We report the mean nearest-neighbour distance, surface energy and minimum direct gap of 12 films with (010) faces, calculated at the PBE level with the unnamed code.

| crystal | crystal structure | film | mean nearest-neighbour distance (Å) | surface energy (J/m²) | minimum direct gap (eV) |
|---|---|---|---|---|---|
| Ag2O3(010) | Fdd2 | 6.5 Å | 1.9811 | 0.95 | 0.3 |
| In2Te2S(010) | Cm | 6.4 Å | 2.5879 | 0.25 | 1.3 |
| GaIn5As6(010) | Cm | 6.5 Å | 2.6068 | 0.50 | 0.8 |
| Si2N2O(010) | Cmc2_1 | 5.5 Å | 1.6402 | 1.99 | 2.8 |
| AlGa2P3(010) | Imm2 | 11.7 Å | 2.3605 | 0.72 | 1.8 |
| SiGeO4(010) | P2_1/c | 6.6 Å | 1.7724 | 0.82 | 2.9 |
| K2Au2GeSe4(010) | Fddd | 10.5 Å | 2.6214 | 0.15 | 1.6 |
| ScTaO4(010) | C2/c | 16.2 Å | 1.9408 | 0.93 | 3.7 |
| Al2InAs3(010) | Imm2 | 18.7 Å | 2.4983 | 0.70 | 1.1 |
| Ga3Sb2P(010) | Imm2 | 19.0 Å | 2.4898 | 0.44 | 0.2 |
| ZrO2(010) | Pca2_1 | 5.1 Å | 2.0186 | 1.37 | 3.3 |
| YScInN3(010) | Imm2 | 7.1 Å | 2.2947 | 0.90 | 1.4 |

On the whole, the data show an inverse tendency, with a lower surface energy mostly found alongside a larger mean nearest-neighbour distance. Comparing ZrO2(010) with SiGeO4(010) illustrates a departure from the trend. With a mean nearest-neighbour distance of 2.0186 Å against 1.7724 Å, ZrO2(010) might be expected to follow the pattern, yet its surface energy of 1.37 J/m² is higher than the 0.82 J/m² found for SiGeO4(010). Values of the mean nearest-neighbour distance range from 1.6402 Å for Si2N2O(010) to 2.6214 Å for K2Au2GeSe4(010).